Crystals that contain nickel: densities of states near the Fermi level

The table lists densities of states near the Fermi level for 9 crystals that contain nickel, calculated with MS2 in VASP. Before these calculations, each structure was relaxed with PBEsol. Mean atomic masses come from the formulas, not from the calculations.

| crystal | structure | mean atomic mass (u) | DOS within 0.2 eV of the Fermi level (states/eV per atom) |
|---|---|---|---|
| Co2NiSi6 | P-3m1 | 38.34 | 0.22 |
| CaNi2Si2 | I4/mmm | 42.73 | 0.56 |
| NiPtGe2 | P2_1/m | 99.76 | 0.34 |
| CaNi2P2 | I4/mmm | 43.88 | 0.41 |
| Fe2Co3Ni3 | P4mm | 58.07 | 0.59 |
| NiIr2Mo2Si4 | P3m1 | 83.04 | 0.44 |
| TiAl2Ni | Pmn2_1 | 40.13 | 0.70 |
| CoNiSiGe | Pm | 54.59 | 0.31 |
| Ni2SiGe | Pmn2_1 | 54.53 | 0.28 |

Between the mean atomic mass and the density of states near the Fermi level of these crystals no clear connection appears. The 3 crystals that contain germanium have a mean density of states near the Fermi level of 0.31 states/eV per atom, the others one of 0.49 states/eV per atom. TiAl2Ni has the highest density of states near the Fermi level in the table, 0.70 states/eV per atom, and Co2NiSi6 the lowest, 0.22 states/eV per atom.